# Volume per atom, phonon-limited resistivity at 300 K and Fermi velocity of crystals with the Heusler structure from calculation

We report the volume per atom, phonon-limited resistivity at 300 K and Fermi velocity of 17 crystals with the Heusler structure. Each value was calculated with r2SCAN, as implemented in the unnamed plane-wave code.

```
crystal  volume per atom (Å³)  resistivity from phonons at 300 K (μΩ cm)  mean Fermi velocity (×10⁵ m/s)
Ti2AlMo                  15.9                                       35.4                           3.312
IrWGe2                   14.6                                       31.0                           5.106
TiAlRu2                  13.9                                       23.8                           3.417
TiTaMo2                  16.2                                       14.4                           4.997
ScInCu2                  16.1                                       14.2                           6.387
MgScAg2                  18.9                                       13.7                           5.622
ZrNbMo2                  17.5                                       12.9                           5.428
TiTaW2                   16.4                                       12.4                           5.500
Ti2NiMo                  14.4                                       12.2                           3.518
Al2CoCu                  12.0                                       10.0                           5.613
Al2NiPt                  13.2                                        9.7                           8.260
AlGaRu2                  13.4                                        9.1                           5.228
Al2NiRu                  12.5                                        7.3                           4.436
AlGaNi2                  11.8                                        7.2                           7.420
Al2NiCu                  12.3                                        5.3                          10.560
Al2RhIr                  13.3                                        5.0                           4.646
AlGaCo2                  11.4                                        4.9                           2.855
```

The volume per atom mostly increases together with the phonon-limited resistivity at 300 K. Ti2AlMo departs from this trend. Its phonon-limited resistivity at 300 K is higher than that of MgScAg2 (35.4 μΩ cm against 13.7 μΩ cm), yet its volume per atom is smaller (15.9 Å³ against 18.9 Å³).